Calculated mean nearest-neighbour distance and work function of films with (111) faces

This brief records the mean nearest-neighbour distance and work function calculated for 11 films with (111) faces. All values came from PBE calculations run in VASP.

```
crystal         crystal structure                     film  mean nearest-neighbour distance (Å)  work function (eV)
LaSn3(111)             Cu3Au type                   11.1 Å                               3.2702                 3.6
LiPd3(111)             Cu3Au type                    6.7 Å                               2.7189                 4.6
Co3Ni3Pd2(111)                  –   8 Å, Co at the surface                               2.4857                 5.0
ScAlPt6(111)                    –   9 Å, Al at the surface                               2.7193                 5.1
Sn(111)                       fcc                    8.4 Å                               3.2085                 3.6
HfIr3(111)             Cu3Au type                    4.6 Å                               2.6859                 4.5
Ni2PtSi3(111)                   –  13 Å, Pt at the surface                               2.2786                 5.1
Ti2Nb(111)                      –  14 Å, Nb at the surface                               2.8720                 4.8
Co(111)                       fcc                   10.2 Å                               2.4470                 5.0
La9Mg2In(111)                   –   9 Å, Mg at the surface                               3.4648                 3.0
Mg2Zr9Al(111)                   –   8 Å, Mg at the surface                               3.0023                 4.1
```

Of all entries, La9Mg2In(111) gave the largest mean nearest-neighbour distance (3.4648 Å) and Ni2PtSi3(111) the smallest (2.2786 Å). Where the mean nearest-neighbour distance was larger, the work function was usually smaller. ScAlPt6(111) and Co3Ni3Pd2(111) went against this tendency. ScAlPt6(111) had the larger mean nearest-neighbour distance (2.7193 Å against 2.4857 Å), yet its work function (5.1 eV) was larger than that of Co3Ni3Pd2(111) (5.0 eV).